## Table of substitution energy and distance to the site's neighbours for point defects in crystals that contain hafnium

This table holds the substitution energy and distance to the site's neighbours that I calculated for 11 point defects in crystals that contain hafnium. The calculations were done with PET-OMat-S in UPET 0.3.1.

| crystal | crystal structure | defect | substitution energy (eV) | mean distance to neighbours (Å) |
|---|---|---|---|---|
| MgHfB4 | Pmmm | Li-doped, cell of 24 atoms | 0.27 | 2.49 |
| HfMo2 | cubic Laves | Re-doped, cell of 24 atoms | -0.50 | 2.68 |
| HfGaNi | P-62m | Li-doped, cell of 27 atoms | 1.18 | 2.58 |
| ZrHfSn | P-62m | Ti-doped, cell of 27 atoms | -0.08 | 2.78 |
| HfNb3C4 | R-3m | Cr-doped, cell of 32 atoms | 1.86 | 2.19 |
| HfNiSn | half-Heusler | In-doped, cell of 24 atoms | 0.85 | 2.66 |
| HfIr3 | Cu3Au type | Y-doped, cell of 32 atoms | 1.63 | 2.86 |
| HfTi3C3N | R3m | Bi-doped, cell of 32 atoms | 8.10 | 2.40 |
| HfGeO4 | I4_1/a | Sc-doped, cell of 24 atoms | 2.76 | 2.24 |
| Zr3Hf2S10 | – | Cl-doped, sheet, cell of 30 atoms | -0.66 | 2.72 |
| Zr3HfO8 | Amm2 | Y-doped, cell of 24 atoms | 1.99 | 2.29 |

Sorting by distance to the site's neighbours shows a tendency: the crystals with a larger distance to the site's neighbours mostly have a lower substitution energy. An exception is Y-doped HfIr3: its distance to the site's neighbours (2.86 Å) is larger than that of Li-doped MgHfB4 (2.49 Å), yet its substitution energy (1.63 eV) is higher than that of Li-doped MgHfB4 (0.27 eV). Defect energies are for neutral defects, with atoms exchanged with the pure elements.